The values in the table are not measured but calculated: density of states near the Fermi level and defect formation energy for 10 point defects in crystals that contain germanium, obtained with PBE in VASP.

```
crystal,crystal structure,defect,DOS within 0.4 eV of the Fermi level (states/eV per atom),defect formation energy (eV)
Ge5As3,Pm-3m,"As-on-Ge antisite (next to 6 Ge), cell of 32 atoms",0.431,-0.72
W2MoSi5Ge,Cm,"Si-on-W antisite (next to 1 Ge and 9 Si), cell of 27 atoms",0.263,4.29
MoGe2,Pnma,"Mo vacancy, cell of 23 atoms",0.263,2.33
SiGe2Sn,R3m,"Ge vacancy (next to 3 Si and 1 Sn), cell of 27 atoms",0.250,1.45
Si2GeC,Cm,"Si-on-C antisite, +2% biaxial strain in the (10-10) plane, cell of 32 atoms",0.191,-1.17
W3Si5Ge,Fmm2,"W vacancy (next to 3 Ge and 7 Si), cell of 26 atoms",0.185,2.48
Si4Ge4SnC,Cm,"Ge vacancy (site 1 of 4), cell of 29 atoms",0.116,0.67
Si6GeSnC6,R3m,"C-on-Si antisite (site 2 of 6), cell of 42 atoms",0.113,2.34
Ge3Sn,P6_3mc,"Ge-on-Sn antisite, cell of 32 atoms",0.099,-0.15
Si3Ge5Sn2,R3m,"Si-on-Sn antisite (next to 4 Ge), cell of 30 atoms",0.072,-0.24
```

Comparing the defect formation energy and the density of states near the Fermi level column, we find no clear trend between them. The highest defect formation energy in the table is that of the Si-on-W antisite in W2MoSi5Ge, at 4.29 eV. At the other end stands the Si-on-C antisite in Si2GeC, with -1.17 eV. With defect formation energies of 2.33 eV and 2.34 eV, the Mo vacancy in MoGe2 and the C-on-Si antisite in Si6GeSnC6 are close in defect formation energy, but their densities of states near the Fermi level (0.263 states/eV per atom and 0.113 states/eV per atom) are not.

These are neutral defects. Their energies are for exchange of atoms with the pure elements.